Maximum atomic spin moment, degree of spin polarisation near the Fermi level and density of states near the Fermi level for a set of crystals that contain tungsten

This table holds the maximum atomic spin moment, degree of spin polarisation near the Fermi level and density of states near the Fermi level of 15 crystals that contain tungsten. All values were computed in VASP at the LAK level. Structural relaxation was done first, with PBEsol, and the calculations here were run on the resulting structures.

```
crystal   structure  max. spin moment of an atom (μB)  degree of spin polarisation (%)  DOS within 0.2 eV of the Fermi level (states/eV per atom)
Ba2CoWO6      Fm-3m                               2.7                           100.00                                                      0.486
Ba2FeWO6      Fm-3m                               3.9                           100.00                                                      0.191
VWO5           Amm2                               0.9                            83.73                                                      0.175
Al5CoW2      P4/mmm                               1.8                            63.12                                                      0.261
CrW2As2C       Amm2                               2.3                            47.94                                                      0.400
CrW3CN3          Pm                               2.5                            37.19                                                      0.223
RuWO5          I4mm                               1.2                            35.00                                                      0.354
Mn3W3B4        Amm2                               2.8                            29.31                                                      0.294
VWCN          I-4m2                               1.5                            29.25                                                      0.644
CrW2CO2        Amm2                               3.3                            23.80                                                      0.440
MnW2Si      Heusler                               2.7                            20.99                                                      0.493
HfFe2W       P4/mmm                               2.1                            15.33                                                      0.754
CoNiW2       P4/mmm                               1.8                            13.06                                                      0.746
CrWCN         I-4m2                               2.7                            13.04                                                      0.419
NbCo4W        F-43m                               1.8                             6.05                                                      0.786
```

On the whole, the degree of spin polarisation near the Fermi level falls as the density of states near the Fermi level rises: where the density of states near the Fermi level is higher, the degree of spin polarisation near the Fermi level tends to be lower. Ba2CoWO6 and Mn3W3B4 go the other way. Although the density of states near the Fermi level of Ba2CoWO6 is higher (0.486 states/eV per atom versus 0.294 states/eV per atom), its degree of spin polarisation near the Fermi level of 100.00 % is higher than the 29.31 % found for Mn3W3B4. Ba2CoWO6 and MnW2Si have nearly the same density of states near the Fermi level, 0.486 states/eV per atom and 0.493 states/eV per atom, yet their degrees of spin polarisation near the Fermi level clearly differ: 100.00 % and 20.99 %.